# Crystals that contain oxygen and their formation energy and density

For this table we took 14 crystals that contain oxygen and ran PBE calculations in Quantum ESPRESSO 7.5 to get their formation energy and density. We did not compute the mean atomic mass. We just read it off the chemical formula.

```
crystal            structure  formation energy (eV/atom)  mean atomic mass (u)  density (g/cm³)
Al3GaO6                   Cm                       -2.67                 24.67            4.144
Li2SbOF5                P3_1                       -2.40                 27.40            3.929
Ti3SnO8                  R-3                       -2.48                 32.53            5.297
Co2CuO4               spinel                       -0.96                 35.06            6.095
SrTiO3                  Amm2                       -3.15                 36.70            4.948
CdSeO4                  Cmcm                       -0.85                 42.56            4.644
Sr2TiSnO6             P4/mbm                       -2.67                 43.78            5.625
AlIn2Cu3O6              C2/m                       -1.38                 45.27            5.889
GaInO3              P6_3/mmc                       -1.70                 46.51            6.465
MgZn2Cd3O6              P3m1                       -1.36                 49.02            5.590
Sr2FeOsO6              Fm-3m                       -1.91                 51.73            6.865
HfNbO4                I4_1md                       -2.95                 55.90            7.463
Sr2NbBiO6               I4/m                       -2.42                 57.31            6.298
PbTiO3      cubic perovskite                       -2.27                 60.61            8.082
```

When we lined up mean atomic mass against density, the crystals with a higher mean atomic mass mostly had a higher density too, though not in every case. Take MgZn2Cd3O6 and Co2CuO4. MgZn2Cd3O6 had a higher mean atomic mass (49.02 u vs. 35.06 u) but a lower density (5.590 g/cm³ vs. 6.095 g/cm³), which went against the trend. The atoms of MgZn2Cd3O6 were heavier than those of Co2CuO4, yet MgZn2Cd3O6 came out less dense. That was because each atom occupied more volume, 14.56 Å³ compared with 9.55 Å³. The highest density in the table belonged to PbTiO3 (8.082 g/cm³), and the lowest density belonged to Li2SbOF5 (3.929 g/cm³). With PBE, volumes tend to come out a little larger than measured, which makes densities a little too low.